## Minimum direct gaps of crystals that contain barium from calculation

We calculated the minimum direct gaps of 15 crystals that contain barium with LDA in SIESTA 5.4.2. The results are collected in the table. Before these calculations, all structures had been relaxed with r2SCAN. The mean atomic mass is derived from the composition and does not depend on the calculations.

```
crystal,structure,minimum direct gap (eV),mean atomic mass (u)
BaPdTe,I4_1md,0.4,124
Ba2CaSn3O9,P-3m1,0.9,54
Ba2YInSe5,Cmc2_1,1.1,97
Ba3HfSn2O9,P4/mmm,1.5,65
BaSrSb2O6,Cm,1.7,56
Ba3Sr5Ti8O24,P4/mmm,1.7,40
Ba2CaTi3O9,P-3m1,1.9,40
BaCaTi2O6,P4/mmm,2.0,37
BaTa2Bi2O9,I4/mmm,2.3,76
Ba2ZrHfO6,Fm-3m,3.2,64
BaZrO3,cubic perovskite,3.3,55
Ba2TaAlO6,Fm-3m,3.5,58
Ba2ZrGeO6,Fm-3m,3.7,53
BaCaHf2O6,P4/mmm,3.8,63
Ba2ZrSnO6,Fm-3m,3.9,58
```

The minimum direct gap does not follow the mean atomic mass in any clear way here. The largest minimum direct gap belongs to Ba2ZrSnO6 (3.9 eV). The smallest belongs to BaPdTe (0.4 eV).